Listed below are 10 crystals that contain tellurium with their maximum zone-centre phonon frequency without LO shift and longitudinal speed of sound. All values were computed with PET-OMat-S using UPET 0.3.1.

```
crystal           max. phonon at Γ, no LO shift (cm⁻¹)  longitudinal speed of sound (km/s)
W2TeO9 (P4/mmm)                                  951.1                               7.639
Fe3TeO6 (R3)                                     609.2                               5.803
Sr2MnTeO6 (C2/m)                                 662.5                               5.710
FeTeS (Pmn2_1)                                   327.9                               5.552
LiScTe2 (R-3m)                                   258.4                               3.632
Ga2SnTe (I-42d)                                  221.4                               3.453
Cd5TeSe4 (I-4m2)                                 180.8                               3.411
Pb4TeSeS2 (C2/m)                                 174.6                               3.152
Ag3PTe4 (I-42m)                                  274.9                               3.113
TlSbTe2 (R-3m)                                   130.2                               2.561
```

Of the crystals listed, W2TeO9 has the highest longitudinal speed of sound (7.639 km/s) and TlSbTe2 the lowest (2.561 km/s). A higher maximum zone-centre phonon frequency without LO shift mostly goes with a higher longitudinal speed of sound in these crystals. Counter to this, Ag3PTe4 combines a higher maximum zone-centre phonon frequency without LO shift than Ga2SnTe (274.9 cm⁻¹ against 221.4 cm⁻¹) with a lower longitudinal speed of sound (3.113 km/s against 3.453 km/s).